For 6 crystals of space group R-3m, the elastic constant C11 and band gap were calculated with rVV10 using VASP. The results are collected in the following table.

```
crystal   C11 (GPa)  band gap (eV)
CdCl2            57          3.016
MgGa2Se4         79          0.000
MgSc2Se4         55          1.407
Ga2Te2Se         72          0.000
CoCl2            71          0.486
CdI2             41          1.976
```

- Averaged over the 3 crystals that contain selenium, the band gap is 0.469 eV. For the others, the average is 1.826 eV.
- A larger band gap mostly goes together with a lower elastic constant C11 in this table.
- Not every pair follows the trend, however. CdCl2 has a larger band gap than MgSc2Se4, with 3.016 eV compared with 1.407 eV, but its elastic constant C11 of 57 GPa is higher than the 55 GPa of MgSc2Se4.